## Crystals of space group Im-3m that contain tantalum and their volume per atom and density

Below you'll find the volume per atom and density of 8 crystals of space group Im-3m that contain tantalum. Everything was calculated in VASP 6.6.1 at the PBE level. Just to be clear, the mean atomic mass comes from the formula, not from the calculations. One thing to remember about PBE: it tends to overestimate volumes slightly, which pushes densities slightly down.

| crystal | mean atomic mass (u) | volume per atom (Å³) | density (g/cm³) |
|---|---|---|---|
| TaAl4 | 58 | 22.70 | 4.23 |
| Li5Ta3 | 72 | 15.32 | 7.83 |
| Ta4H3 | 104 | 12.30 | 14.02 |
| TaW3O4 | 100 | 11.32 | 14.60 |
| Hf4Ta | 179 | 25.94 | 11.46 |
| Ta4Ga | 159 | 20.77 | 12.69 |
| Ta4Ge | 159 | 20.90 | 12.65 |
| Ta4O | 148 | 16.94 | 14.50 |

- Crystals with a higher density mostly have a smaller volume per atom.
- Ta4Ga and Li5Ta3 don't follow the trend. The density of Ta4Ga is 12.69 g/cm³, that of Li5Ta3 7.83 g/cm³, yet Ta4Ga has the larger volume per atom: 20.77 Å³ against 15.32 Å³.
- Even though Ta4Ga has the larger volume per atom, it is the denser of the two, because its atoms are heavier on average: 159 u against 72 u for Li5Ta3. Density is mean atomic mass over volume per atom, so that explains it.
- The range of density runs from 4.23 g/cm³ for TaAl4 up to 14.60 g/cm³ for TaW3O4.